**Fermi velocity and density of states near the Fermi level of crystals with the half-Heusler structure that contain antimony**

Calculated Fermi velocity and density of states near the Fermi level of 12 crystals with the half-Heusler structure that contain antimony. Method PBEsol, program FLEUR MaX-R8.1. The mean atomic mass is not calculated but taken from the formula.

| crystal | mean Fermi velocity (×10⁵ m/s) | mean atomic mass (u) | DOS within 0.2 eV of the Fermi level (states/eV per atom) |
|---|---|---|---|
| ZnAgSb | 9.995 | 98 | 0.3 |
| CdAgSb | 9.160 | 114 | 0.3 |
| ZnNiSb | 8.532 | 82 | 0.4 |
| MnNiSb | 8.046 | 78 | 0.2 |
| MgPtSb | 8.041 | 114 | 0.4 |
| MnPdSb | 7.891 | 94 | 0.3 |
| MnPtSb | 7.714 | 124 | 0.3 |
| MnAuSb | 4.621 | 125 | 0.5 |
| MnIrSb | 4.280 | 123 | 0.4 |
| MnCoSb | 3.586 | 79 | 0.5 |
| ZrRuSb | 2.766 | 105 | 1.4 |
| NbCoSb | 2.077 | 91 | 1.5 |

Crystals with a higher density of states near the Fermi level mostly have a lower Fermi velocity. Against the trend, ZnNiSb has a higher density of states near the Fermi level than MnPtSb, 0.4 states/eV per atom against 0.3 states/eV per atom, while its Fermi velocity of 8.532 ×10⁵ m/s is higher than the 7.714 ×10⁵ m/s of MnPtSb. A further exception: although the density of states near the Fermi level of ZnAgSb (0.3 states/eV per atom) is higher than that of MnNiSb (0.2 states/eV per atom), the Fermi velocity of ZnAgSb (9.995 ×10⁵ m/s) is higher than that of MnNiSb (8.046 ×10⁵ m/s). ZnAgSb has the highest Fermi velocity (9.995 ×10⁵ m/s), and NbCoSb has the lowest Fermi velocity (2.077 ×10⁵ m/s).